The table lists the minimum optical phonon frequency, elastic constant C12, mean nearest-neighbour distance and elastic constant C44 of 14 crystals that contain cobalt, which we calculate with MACE-MPA-0 in MACE 0.3.16.

| crystal | min. optical phonon at Γ (cm⁻¹) | C12 (GPa) | mean nearest-neighbour distance (Å) | C44 (GPa) |
|---|---|---|---|---|
| Sc5CoSb3 (P6_3/mcm) | 28.20 | 60.5 | 2.79 | 30 |
| In3CoCu (P3m1) | 84.70 | 68.3 | 2.65 | 38 |
| CdCo2O3 (I-4m2) | 70.20 | 72.6 | 2.04 | 24 |
| Al3CoAg2 (P3m1) | 45.16 | 78.2 | 2.60 | 33 |
| Co2AuSn (P4/mmm) | 70.25 | 86.0 | 2.70 | 84 |
| NbMnAlCo (F-43m) | 210.94 | 127.7 | 2.58 | 115 |
| MnCoNi2 (R3m) | 100.52 | 131.5 | 2.44 | 48 |
| TaAlCo2 (P4/mmm) | 105.11 | 140.5 | 2.53 | 77 |
| HfBe2Co (Heusler) | 131.58 | 154.9 | 2.50 | 70 |
| TiAlCoNi (P4mm) | 165.18 | 156.5 | 2.51 | 91 |
| FeCoPd2 (I-4m2) | 130.49 | 175.5 | 2.68 | 97 |
| Nb5Co11 (P4mm) | 72.08 | 178.0 | 2.58 | 107 |
| TiCo3Rh3Mo (P-4m2) | 131.37 | 179.2 | 2.62 | 138 |
| LaCo2BO6 (R32) | −110.82 | 184.7 | 1.79 | 0 |

TiCo3Rh3Mo has the highest elastic constant C44 in the table (138 GPa), and LaCo2BO6 has the lowest elastic constant C44 (0 GPa). Sorting by minimum optical phonon frequency, we find that the elastic constant C44 mostly rises along with it.

HfBe2Co departs from this tendency. Its minimum optical phonon frequency is higher than that of Nb5Co11 (131.58 cm⁻¹ against 72.08 cm⁻¹), but its elastic constant C44 is lower (70 GPa against 107 GPa). MnCoNi2 and Co2AuSn also depart from the tendency. MnCoNi2 has the higher minimum optical phonon frequency of the two, at 100.52 cm⁻¹ against 70.25 cm⁻¹, yet its elastic constant C44 of 48 GPa is lower than the 84 GPa of Co2AuSn. Close values of the minimum optical phonon frequency (70.20 cm⁻¹ for CdCo2O3, 70.25 cm⁻¹ for Co2AuSn) do not bring close values of the elastic constant C44, which are 24 GPa and 84 GPa.

A negative value in the frequency column marks an imaginary mode. Where such a mode appears, the structure does not remain stable in this form.